The following table brings together 6 crystals that contain sulfur, with maximum atomic spin moment and density of states near the Fermi level for each, as calculated with LAK in the program VASP. All values refer to crystal structures that were relaxed beforehand with PBEsol.

```
crystal,structure,max. spin moment of an atom (μB),DOS within 0.2 eV of the Fermi level (states/eV per atom)
VCuSeS,Pmm2,2.00,0.174
Co3Sn2S2,R-3m,1.14,0.255
VAlS3,R32,1.88,0.276
CrCdTeS,P3m1,3.54,0.378
MnCrTeS,P3m1,4.01,0.413
Na2Mn2CS,P4mm,2.06,0.421
```

Broadly speaking, a higher density of states near the Fermi level goes hand in hand with a larger maximum atomic spin moment in this table. Co3Sn2S2 and VCuSeS go against the tendency: Co3Sn2S2 has the higher density of states near the Fermi level of the two (0.255 states/eV per atom against 0.174 states/eV per atom), while its maximum atomic spin moment is smaller (1.14 μB against 2.00 μB).